## Computed values of minimum direct gap, ionisation energy and electron affinity, sheets that contain oxygen

The table below lists 6 sheets that contain oxygen with their minimum direct gap, ionisation energy and electron affinity. All values were calculated with PBE+rVV10L in VASP 6.6.1. The structures used here come from an earlier relaxation with PBE+D3(BJ).

\begin{tabular}{lrrrr}
\hline
crystal & form & minimum direct gap (eV) & ionisation energy (eV) & electron affinity (eV) \\
\hline
PbO & 2 layers & 2.543 & 4.750 & 2.4 \\
SnO & single layer & 3.084 & 5.437 & 2.5 \\
NaBH4O4 & 2 layers & 4.586 & 5.825 & 1.2 \\
SnO2 & 2 layers & 2.536 & 8.315 & 6.1 \\
SbBrO & 2 layers & 2.229 & 6.625 & 5.1 \\
MgH2O2 & single layer & 3.224 & 4.499 & 1.3 \\
\hline
\end{tabular}

The largest minimum direct gap in the table belongs to NaBH4O4, with 4.586 eV, and the smallest to SbBrO, with 2.229 eV. In most cases, the crystal with the larger electron affinity has the smaller minimum direct gap. An exception: SnO has an electron affinity of 2.5 eV and PbO one of 2.4 eV, so the electron affinity of SnO is larger. Even so, the minimum direct gap of SnO (3.084 eV) is larger than that of PbO (2.543 eV).